Below you will find 9 crystals with the cubic perovskite structure that contain bromine, together with their lattice parameter a, effective electron mass and effective hole mass. These numbers were calculated using GPAW and r2SCAN. Unlike the other columns, the mean atomic mass is simply worked out from the formula of each crystal.

| crystal | a (Å) | mean atomic mass (u) | electron mass (mₑ) | hole mass (mₑ) |
|---|---|---|---|---|
| CaLiBr3 | 5.6421 | 57.35 | 0.5 | 1.434 |
| NaCaBr3 | 5.6478 | 60.56 | 0.4 | 1.432 |
| CsCaBr3 | 5.7137 | 82.54 | 0.3 | 1.395 |
| CsGeBr3 | 5.5518 | 89.05 | 0.1 | 0.066 |
| CaTlBr3 | 5.6353 | 96.83 | 0.5 | 1.496 |
| KPbBr3 | 5.9149 | 97.20 | 0.2 | 0.165 |
| CsSnBr3 | 5.8399 | 98.27 | 0.1 | 0.062 |
| RbPbBr3 | 5.9238 | 106.48 | 0.2 | 0.168 |
| CsPbBr3 | 5.9408 | 115.96 | 0.2 | 0.172 |

The lattice parameter a and the mean atomic mass tend to rise together in this table, although not without exception. Not every pair follows this. The mean atomic mass of CaLiBr3 (57.35 u) is lower than that of CsGeBr3 (89.05 u), even though CaLiBr3 has a larger lattice parameter a, 5.6421 Å against 5.5518 Å. Of the crystals in the table, CsPbBr3 has the largest lattice parameter a, at 5.9408 Å, and CsGeBr3 has the smallest, at 5.5518 Å. Compare CaLiBr3 with CaTlBr3. Their lattice parameter a is almost identical, at 5.6421 Å and 5.6353 Å, yet the mean atomic mass is 57.35 u for CaLiBr3 and 96.83 u for CaTlBr3.